**Computed volume per atom, Poisson's ratio, elastic constant C33 and minimum optical phonon frequency across crystals that contain iron**

Calculations with SevenNet-0 in SevenNet give the volume per atom, Poisson's ratio, elastic constant C33 and minimum optical phonon frequency shown here. The set holds 11 crystals that contain iron.

<table>
<tr><th>crystal</th><th>structure</th><th>volume per atom (Å³)</th><th>Poisson's ratio</th><th>C33 (GPa)</th><th>min. optical phonon at Γ (cm⁻¹)</th></tr>
<tr><td>FeCo4Ni</td><td>P3m1</td><td>10.878</td><td>0.296</td><td>304.8</td><td>62.16</td></tr>
<tr><td>Na2FeCoO4</td><td>P-3m1</td><td>10.903</td><td>0.325</td><td>173.4</td><td>53.75</td></tr>
<tr><td>La3Al2FeO9</td><td>P4/mmm</td><td>11.482</td><td>0.271</td><td>306.7</td><td>49.43</td></tr>
<tr><td>Fe8Ni3Cu</td><td>P-3m1</td><td>11.620</td><td>0.371</td><td>153.6</td><td>21.74</td></tr>
<tr><td>FeCo2MoP2</td><td>P-62m</td><td>11.626</td><td>0.386</td><td>209.1</td><td>37.69</td></tr>
<tr><td>Mn2Fe3Ni4Pd</td><td>P4mm</td><td>11.998</td><td>0.315</td><td>255.0</td><td>51.54</td></tr>
<tr><td>Sc2FeBiO6</td><td>R3</td><td>12.673</td><td>0.332</td><td>188.1</td><td>105.16</td></tr>
<tr><td>FeRuBi2O6</td><td>R3</td><td>13.160</td><td>0.355</td><td>92.7</td><td>75.70</td></tr>
<tr><td>FePt</td><td>P4/mmm</td><td>14.052</td><td>0.356</td><td>319.1</td><td>98.22</td></tr>
<tr><td>FeNi2Pt12</td><td>I4/m</td><td>14.848</td><td>0.406</td><td>239.0</td><td>58.98</td></tr>
<tr><td>LaFeGe</td><td>P-62m</td><td>20.728</td><td>0.372</td><td>119.8</td><td>53.66</td></tr>
</table>

Crystals with a larger volume per atom mostly have a higher Poisson's ratio as well. The trend is not strict. Not every crystal fits. Sc2FeBiO6 has a larger volume per atom than Fe8Ni3Cu (12.673 Å³ against 11.620 Å³), but a lower Poisson's ratio (0.332 against 0.371). La3Al2FeO9 and Fe8Ni3Cu have nearly the same volume per atom, 11.482 Å³ and 11.620 Å³. Their Poisson's ratio differs clearly: 0.271 against 0.371. Not all of these crystals may be possible to make. The calculations do not settle this, and some exist only on paper.